For 15 films with (101) faces, the table gives the ionisation energy, surface energy and band gap calculated with HSE06 in the unnamed code.

\begin{tabular}{lrrrrr}
\hline
crystal & crystal structure & film & ionisation energy (eV) & surface energy (J/m²) & band gap (eV) \\
\hline
BeO(101) & P4\_2/mnm & 11.6 Å & 8.37 & 1.7 & 7.19 \\
HfO2(101) & P4\_2/nmc & 8.8 Å & 7.74 & 1.2 & 5.96 \\
YVO4(101) & I4\_1/a & 9.1 Å & 7.00 & 0.9 & 4.77 \\
LaZnPO(101) & P4/nmm & 10.9 Å & 3.11 & 0.8 & 1.84 \\
LaNbO4(101) & I4\_1/a & 4.9 Å & 7.71 & 0.8 & 5.78 \\
SrAlGaS4(101) & P4/nbm & 9.2 Å & 6.70 & 0.7 & 3.58 \\
Ba3Lu2O6(101) & I4/mmm & 8.4 Å & 4.97 & 0.7 & 3.83 \\
GeO2(101) & P4\_12\_12 & 8.2 Å & 9.77 & 0.6 & 5.29 \\
SiO2(101) & P4\_12\_12 & 12.3 Å & 9.45 & 0.6 & 7.33 \\
TiO2(101) & I4\_1/amd & 14.0 Å & 8.47 & 0.6 & 3.98 \\
SrAlGaSe4(101) & P4/nbm & 12.0 Å & 6.37 & 0.6 & 2.86 \\
CaWO4(101) & I4\_1/a & 4.7 Å & 8.31 & 0.4 & 6.61 \\
ScVO4(101) & I4\_1/a & 4.4 Å & 8.36 & 0.4 & 4.90 \\
CaMoO4(101) & I4\_1/a & 4.7 Å & 8.27 & 0.4 & 6.08 \\
BiVO4(101) & I4\_1/a & 4.7 Å & 7.57 & 0.1 & 4.60 \\
\hline
\end{tabular}

Crystals with a higher ionisation energy mostly have a larger band gap as well. Against the tendency, TiO2(101) has a higher ionisation energy than HfO2(101) (8.47 eV against 7.74 eV) and still a band gap that is smaller, 3.98 eV against 5.96 eV. GeO2(101) and CaWO4(101) also run against the trend. With 9.77 eV against 8.31 eV, GeO2(101) has the higher ionisation energy, but its band gap of 5.29 eV is smaller than the 6.61 eV found for CaWO4(101). Of all entries, SiO2(101) has the largest band gap, at 7.33 eV, and LaZnPO(101) the smallest, at 1.84 eV.